**Calculated work function and surface energy of films that contain copper**

Each of the 10 films that contain copper in this table comes with its work function and surface energy, as calculated with PBE in Quantum ESPRESSO 7.5.

| crystal | crystal structure | film | work function (eV) | surface energy (J/m²) |
|---|---|---|---|---|
| Sr2CuO3(001) | Immm | 19.1 Å | 2.19 | 0.590 |
| CuAuSn8(010) | C222 | 17.6 Å | 3.99 | 0.340 |
| In8CuAu(010) | C222 | 6.1 Å | 4.02 | 0.371 |
| MgCuSn(110) | half-Heusler | 6.6 Å | 4.15 | 0.858 |
| Al3InCu2(110) | Fmm2 | 8.8 Å | 4.15 | 0.838 |
| InCuAgPd(11-20) | P3m1 | 7.6 Å | 4.30 | 0.644 |
| CuRu3(11-20) | P-6m2 | 8.1 Å | 4.35 | 2.800 |
| Ni2Cu3(001) | C2/m | 12.1 Å | 4.54 | 2.268 |
| Ni2CuSn(001) | Cmcm | 6.5 Å | 4.58 | 1.153 |
| NiCu3(110) | Pmmm | 8.3 Å | 4.88 | 1.479 |

Here surface energy and work function go hand in hand. Where the surface energy is higher, the work function is usually larger too. CuRu3(11-20) and Ni2CuSn(001) go against this trend. CuRu3(11-20) has the higher surface energy (2.800 J/m² against 1.153 J/m²), yet its work function is smaller, at 4.35 eV against 4.58 eV. Of all the crystals here, NiCu3(110) has the largest work function (4.88 eV) and Sr2CuO3(001) the smallest (2.19 eV).